**Distance to the site's neighbours and change in volume per atom for point defects in crystals that contain cobalt**

Calculated values (r2SCAN+rVV10, the unnamed code) of the distance to the site's neighbours and change in volume per atom are tabulated for 13 point defects in crystals that contain cobalt.

| crystal | crystal structure | defect | mean distance to neighbours (Å) | change in volume (%) |
|---|---|---|---|---|
| CoPtO2 | R-3m | Zn-doped, cell of 28 atoms | 1.994 | 1.3 |
| CoPdO2 | R-3m | 25% Fe | 1.930 | -0.5 |
| Co | hcp | Ge-doped, cell of 36 atoms | 2.501 | 1.1 |
| CoH2O2 | C2/m | Ag-doped, cell of 30 atoms | 2.416 | 3.8 |
| CoNi3Si2Ge2 | Pm | 12.5% Ga | 2.397 | -0.1 |
| Al8CoCuRu2 | P4/mmm | Pd-doped, cell of 48 atoms | 2.544 | 0.2 |
| Ti4Co7Ge6 | Im-3m | Sn-doped, cell of 34 atoms | 2.501 | 1.6 |
| AlFeCo2 | Heusler | Sn-doped, cell of 32 atoms | 2.518 | 2.1 |
| CoCuSn4 | P4/mmm | Fe-doped, cell of 24 atoms | 2.649 | -1.9 |
| Co3CuN | Pm-3m | B-doped, cell of 40 atoms | 1.879 | 0.8 |
| CoNiGe2 | Pmc2_1 | 12.5% Li | 2.583 | 0.6 |
| CoSi2 | fluorite | Ge-doped, cell of 24 atoms | 2.516 | 3.6 |
| CoSi | P2_13 | 12.5% Al | 2.553 | 4.4 |

No clear relation between the change in volume per atom and the distance to the site's neighbours is seen in this table. The largest change in volume per atom in the table is found for CoSi with 12.5% Al (4.4 %), the smallest for Fe-doped CoCuSn4 (-1.9 %). Split by whether they contain copper, the crystals give mean changes in volume per atom of -0.3 % (3 crystals) and 1.8 % (the rest).